Calculated defect formation energy, maximum shift of a host atom and outward shift of the neighbours of 13 oxygen vacancies are collected in the table. All values were obtained with MACE-MPA-0+D3(BJ) in MACE.

| crystal | crystal structure | defect | defect formation energy (eV) | max. shift of a host atom (Å) | mean outward shift of neighbours (Å) |
|---|---|---|---|---|---|
| Li3PO4 | Pmn2_1 | O vacancy (site 1 of 3), cell of 31 atoms | 5.788 | 0.17 | -0.1 |
| Al5HO8 | P6_3mc | O vacancy (site 2 of 4), cell of 27 atoms | 8.024 | 0.23 | 0.0 |
| PbTiO3 | P4mm | O vacancy (next to 1 Ti), cell of 29 atoms | 5.180 | 0.24 | 0.2 |
| Sr2HfSnO6 | I4/m | O vacancy (6-fold site), cell of 29 atoms | 5.796 | 0.29 | -0.1 |
| Ti2SO | Imm2 | O vacancy, cell of 31 atoms | 5.065 | 0.29 | 0.2 |
| HfTiO4 | P2_1 | O vacancy (site 4 of 4), cell of 23 atoms | 5.167 | 0.32 | 0.1 |
| TiO2 | P4_2/mnm | O vacancy, cell of 23 atoms | 4.932 | 0.36 | 0.3 |
| HfTi3O8 | Cmmm | O vacancy (site 1 of 3), cell of 23 atoms | 4.718 | 0.37 | 0.3 |
| Mg2AlGa3O8 | Cm | O vacancy (site 6 of 6), cell of 27 atoms | 5.420 | 0.39 | -0.1 |
| ZrHf2TiO8 | Pm | O vacancy (next to 2 Hf and 1 Ti), cell of 23 atoms | 4.837 | 0.47 | 0.1 |
| HfSiSn2O8 | Cmm2 | O vacancy (site 1 of 4), cell of 23 atoms | 4.929 | 0.57 | -0.1 |
| SiGeO4 | P-42_1m | O vacancy (next to 2 Ge and 1 Si), cell of 23 atoms | 5.159 | 0.68 | -0.2 |
| Hf3GeO8 | C2 | O vacancy (site 4 of 4), cell of 23 atoms | 4.798 | 0.93 | -0.3 |

The maximum shift of a host atom spans from 0.17 Å for the O vacancy in Li3PO4 to 0.93 Å for the O vacancy in Hf3GeO8. The maximum shift of a host atom mostly decreases as the defect formation energy increases. The O vacancy in Mg2AlGa3O8 departs from this trend. Its defect formation energy is higher than that of the O vacancy in Ti2SO (5.420 eV against 5.065 eV), yet its maximum shift of a host atom is larger (0.39 Å against 0.29 Å). The O vacancy in PbTiO3 and the O vacancy in SiGeO4 have nearly the same defect formation energy (5.180 eV and 5.159 eV) but clearly different values of the maximum shift of a host atom (0.24 Å and 0.68 Å).